Density of states near the Fermi level and Fermi velocity for a set of crystals of four elements

The 9 crystals of four elements in the table are listed with their density of states near the Fermi level and Fermi velocity. These were obtained from calculations with r2SCAN in Quantum ESPRESSO 7.5. Before these calculations, the structures were relaxed with PBEsol. Unlike the other columns, the mean atomic mass is fixed by the chemical formula. Calculations of this kind do not show whether all of these crystals can be made. Some of them exist only on paper.

| crystal | DOS within 0.2 eV of the Fermi level (states/eV per atom) | mean Fermi velocity (×10⁵ m/s) | mean atomic mass (u) |
|---|---|---|---|
| MnFeCoNi (P4mm) | 0.7 | 3.5 | 57.1 |
| MnFeNiPd (P4mm) | 0.6 | 4.4 | 69.0 |
| MnCoNiPd (Pmm2) | 0.5 | 4.3 | 69.7 |
| NbCoNiRu (Pmmm) | 0.6 | 4.3 | 77.9 |
| ScAlCdPt (F-43m) | 0.4 | 5.4 | 94.9 |
| ScAlCdAu (F-43m) | 0.3 | 8.0 | 95.3 |
| NbCoNiIr (Pmmm) | 0.3 | 4.3 | 100.7 |
| FeNiPdPt (Pmmm) | 0.5 | 4.1 | 104.0 |
| NiPdPtRu (Pmmm) | 1.4 | 3.1 | 115.3 |

The Fermi velocity ranges from 3.1 ×10⁵ m/s for NiPdPtRu to 8.0 ×10⁵ m/s for ScAlCdAu. Crystals with a higher density of states near the Fermi level mostly have a lower Fermi velocity. Compare MnFeNiPd with MnCoNiPd: the density of states near the Fermi level is 0.6 states/eV per atom and 0.5 states/eV per atom, so MnFeNiPd has the higher density of states near the Fermi level. The Fermi velocity of MnFeNiPd (4.4 ×10⁵ m/s) is nevertheless higher than that of MnCoNiPd (4.3 ×10⁵ m/s).